For 10 films with (11-20) faces I calculated the electron affinity, minimum direct gap and ionisation energy with HSE06@PBE in GPAW 26.7.0. The results are in the table that follows. All structures used here had already been relaxed with PBEsol.

| crystal | crystal structure | film | electron affinity (eV) | minimum direct gap (eV) | ionisation energy (eV) |
|---|---|---|---|---|---|
| ZnS(11-20) | wurtzite | 7.6 Å | 3.093 | 3.94 | 7.03 |
| MgCdSeS(11-20) | P3m1 | 6.3 Å | 3.437 | 3.35 | 6.79 |
| MgO(11-20) | P6_3/mmc | 7.0 Å | 2.017 | 4.59 | 6.61 |
| AlAgS2(11-20) | P3m1 | 15.7 Å | 3.901 | 2.60 | 6.50 |
| Cd2TeSe(11-20) | R3m | 4.5 Å | 3.320 | 2.67 | 5.99 |
| CdTe(11-20) | wurtzite | 6.9 Å | 3.329 | 2.55 | 5.88 |
| GaBSbAs(11-20) | R3m | 7.7 Å | 3.964 | 1.60 | 5.12 |
| CdPbSe2(11-20) | R-3m | 6.2 Å | 4.167 | 0.84 | 4.97 |
| Na4HgP2(11-20) | R-3m | 7.5 Å | 2.818 | 1.12 | 3.94 |
| LiNbO2(11-20) | P6_3/mmc | 7.2 Å | 2.250 | 0.82 | 3.07 |

I find the largest minimum direct gap for MgO(11-20), 4.59 eV, and the smallest minimum direct gap for LiNbO2(11-20), 0.82 eV. Minimum direct gap and ionisation energy broadly move together. Most crystals with a larger minimum direct gap also have a higher ionisation energy. An example against the trend: MgO(11-20) has a larger minimum direct gap than ZnS(11-20), 4.59 eV compared with 3.94 eV, and still a lower ionisation energy, 6.61 eV compared with 7.03 eV. Averaged over the 3 crystals that contain sulfur, the minimum direct gap is 3.30 eV, against 2.03 eV for the rest.